## Longitudinal speed of sound, Young's modulus and Debye temperature for a set of crystals that contain zirconium

The longitudinal speed of sound, Young's modulus and Debye temperature given here for 16 crystals that contain zirconium were calculated, with MACE-MPA-0 as the method and MACE 0.3.16 as the code. The column with the mean atomic mass needs no calculation, since the formula fixes it.

<table>
<tr><th>crystal</th><th>structure</th><th>longitudinal speed of sound (km/s)</th><th>mean atomic mass (u)</th><th>Young's modulus (GPa)</th><th>elastic Debye temperature (K)</th></tr>
<tr><td>ZrTi2N3</td><td>C2/c</td><td>8.270</td><td>38.16</td><td>320</td><td>690.4</td></tr>
<tr><td>ZrTaC2</td><td>P4/mmm</td><td>7.795</td><td>74.05</td><td>537</td><td>665.5</td></tr>
<tr><td>ZrZnB2O6</td><td>R-3</td><td>7.035</td><td>27.42</td><td>159</td><td>568.8</td></tr>
<tr><td>ZrO2</td><td>fluorite</td><td>7.554</td><td>41.07</td><td>220</td><td>550.1</td></tr>
<tr><td>ZrHf2TiN4</td><td>P2/m</td><td>6.652</td><td>69.01</td><td>348</td><td>541.7</td></tr>
<tr><td>Li8ZrSnO8</td><td>Amm2</td><td>6.313</td><td>21.86</td><td>102</td><td>517.9</td></tr>
<tr><td>Zr2Si3GeN8</td><td>Pm</td><td>6.599</td><td>32.24</td><td>143</td><td>514.1</td></tr>
<tr><td>MgZr4O8</td><td>R-3m</td><td>5.848</td><td>39.78</td><td>112</td><td>414.5</td></tr>
<tr><td>ZrHfSiB</td><td>P4/mmm</td><td>5.629</td><td>77.15</td><td>189</td><td>403.0</td></tr>
<tr><td>KScZr2O6</td><td>Amm2</td><td>6.302</td><td>36.25</td><td>85</td><td>376.3</td></tr>
<tr><td>ZrHfCo4Ge4</td><td>Cmmm</td><td>5.401</td><td>79.60</td><td>179</td><td>373.1</td></tr>
<tr><td>ZrCdCu2</td><td>Heusler</td><td>4.664</td><td>82.68</td><td>132</td><td>322.1</td></tr>
<tr><td>KZrTiBiO6</td><td>Cm</td><td>4.701</td><td>48.32</td><td>74</td><td>320.8</td></tr>
<tr><td>ZrCr2</td><td>cubic Laves</td><td>5.845</td><td>65.07</td><td>107</td><td>316.2</td></tr>
<tr><td>ZrTi2Si3O12</td><td>P1</td><td>3.520</td><td>25.73</td><td>28</td><td>270.4</td></tr>
<tr><td>ZrNb</td><td>Cmmm</td><td>4.344</td><td>92.06</td><td>61</td><td>209.5</td></tr>
</table>

The Debye temperature ranges from 209.5 K for ZrNb to 690.4 K for ZrTi2N3. In most cases, the crystal with the higher longitudinal speed of sound also has the higher Debye temperature. An example that does not fit is ZrCr2, whose longitudinal speed of sound (5.845 km/s) is higher than that of ZrHfCo4Ge4 (5.401 km/s), although its Debye temperature (316.2 K) is lower than that of ZrHfCo4Ge4 (373.1 K). The 3 crystals that contain nitrogen have a mean Debye temperature of 582.1 K, the others one of 408.3 K.